We consider 13 crystals of space group I-4m2. Their volume per atom, elastic constant C33 and shear modulus were calculated with UPET at the PET-MAD-S 1.6 level and are listed below.

| crystal | volume per atom (Å³) | C33 (GPa) | shear modulus (GPa) |
|---|---|---|---|
| ZrTi2WC4 | 10.88 | 564 | 167.43 |
| W4BO | 12.52 | 442 | 99.91 |
| Si4Ge5Sn | 22.74 | 113 | 41.39 |
| In2CuBiSe2 | 28.74 | 60 | 18.74 |
| KGaF4 | 15.70 | 39 | 15.23 |
| AlIn2SbAs2 | 28.39 | 81 | 27.58 |
| WMoC | 12.43 | 467 | 141.13 |
| InCuAg2 | 16.84 | 105 | 17.75 |
| LaGa3Ag | 20.27 | 119 | 37.22 |
| Ga2CuSbS2 | 21.94 | 86 | 32.31 |
| AlIn2Sb2N | 25.54 | 88 | 25.11 |
| GaIn2As2P | 25.63 | 89 | 31.11 |
| Hg5TeSe4 | 30.90 | 51 | 12.51 |

The volume per atom and the elastic constant C33 tend to move in opposite directions: where the volume per atom is larger, the elastic constant C33 is usually lower. An exception is GaIn2As2P. Its volume per atom of 25.63 Å³ exceeds the 15.70 Å³ of KGaF4, but its elastic constant C33, 89 GPa, is higher than that of KGaF4, 39 GPa. For the 3 crystals that contain tungsten, the volume per atom averages 11.94 Å³, against 23.67 Å³ for the other crystals.